Volume per atom and density for a set of crystals of space group R3m

This section collects volume per atom and density for 19 crystals of space group R3m. The values are results of PBEsol calculations carried out with Quantum ESPRESSO 7.5.

```
crystal       volume per atom (Å³)  density (g/cm³)
Hg2PI                       31.253            7.426
AlGa2In2As5                 24.907            5.138
Ga7Sb3P4                    23.516            4.929
Mg4HgS5                     23.095            3.294
ZnBeTeSe                    22.160            5.263
Zn3Cd2S5                    21.326            4.526
Si9Sn                       21.255            2.902
Al7AsP6                     20.769            2.568
Cd3GeS4                     19.787            5.645
Al2Ga2P3N                   18.020            3.459
B4SbAs5                     16.128            5.556
Ga3B2P4N                    14.842            4.125
SrZrHfPbO6                  14.185            7.732
CoNiPt2                     13.041           16.165
AlGaIn2Cd2O8                12.463            6.463
PbTiO3                      12.312            8.175
MgTiO3                      11.603            3.440
HfMoCN                      10.874           11.471
TiSi4C5                     10.820            3.380
```

Among these crystals, Hg2PI has the largest volume per atom (31.253 Å³), while TiSi4C5 has the smallest (10.820 Å³). In this table, the volume per atom and the density show no clear relation to each other. Throughout this report, density is obtained as the mean atomic mass divided by the volume per atom, using u and Å³, and then multiplied by 1.6605 to express it in g/cm³.